# Table of band gaps for crystals of space group P-3m1

Below are calculated band gaps for 8 crystals of space group P-3m1. Method: G0W0@LDA, program: ABINIT 10.8.3. These runs start from structures that PBE+D3(BJ) had already relaxed. The mean atomic mass is simply taken from each formula and isn't part of the calculated results.

\begin{tabular}{lrr}
\hline
crystal & mean atomic mass (u) & band gap (eV) \\
\hline
MoTeS & 85 & 0.6 \\
HfSnSe4 & 102 & 0.6 \\
TiSnS4 & 49 & 1.0 \\
In2S3 & 65 & 1.2 \\
ZrHfS4 & 66 & 1.6 \\
ZrSnS4 & 56 & 1.6 \\
GeO2 & 35 & 5.2 \\
CaH2O2 & 15 & 7.0 \\
\hline
\end{tabular}

Crystals with a larger band gap mostly have a lower mean atomic mass, though not in every case. This does not hold for ZrHfS4 and TiSnS4, though: the band gap of ZrHfS4 is larger (1.6 eV compared with 1.0 eV), yet its mean atomic mass is higher than that of TiSnS4 (66 u compared with 49 u). Splitting the table: 5 crystals contain sulfur, and their mean band gap is 1.2 eV, against 4.3 eV for the remaining ones.